Minimum direct gaps for a set of crystals that contain oxygen

Calculations with r2SCAN+rVV10 in VASP were carried out for 17 crystals that contain oxygen. The table gives the resulting minimum direct gaps. The geometries were not relaxed in these calculations but taken from an earlier relaxation with PBEsol. The mean atomic mass is not a product of the calculations. It is fixed by the chemical formula.

```
crystal              minimum direct gap (eV)  mean atomic mass (u)
La2YAlO6 (P3m1)                          3.5                  49.0
ZrTiO4 (I-4m2)                           2.9                  33.8
La2LuYO6 (P3m1)                          4.7                  63.8
Ce2TiO6 (P-3m1)                          1.3                  47.1
Ca2TaAlO6 (P4/mmm)                       2.7                  38.4
ZnCdO2 (Pmc2_1)                          0.4                  52.4
HfO2 (fluorite)                          4.3                  70.2
NbNO (P2_1/c)                            2.1                  41.0
Ba2TaAlO6 (P4/mmm)                       1.7                  57.9
PbH2O2 (Cm)                              2.8                  48.2
MnO2 (rutile)                            0.3                  29.0
HfSi3O8 (Immm)                           4.3                  32.6
Sc4ZnCdO8 (F-43m)                        3.6                  34.7
SrZrSnPbO6 (P4/mmm)                      3.0                  60.1
Ba3Ti2O7 (Fmm2)                          2.7                  51.6
Sr2ScTaO6 (Pmm2)                         1.9                  49.7
YScO3 (R32)                              5.0                  36.4
```

The minimum direct gap ranges from 0.3 eV for MnO2 to 5.0 eV for YScO3. For these crystals, knowing the minimum direct gap gives little indication of the mean atomic mass. Taking the 3 crystals that contain yttrium as a group gives a mean minimum direct gap of 4.4 eV, compared with 2.4 eV for the rest of the table.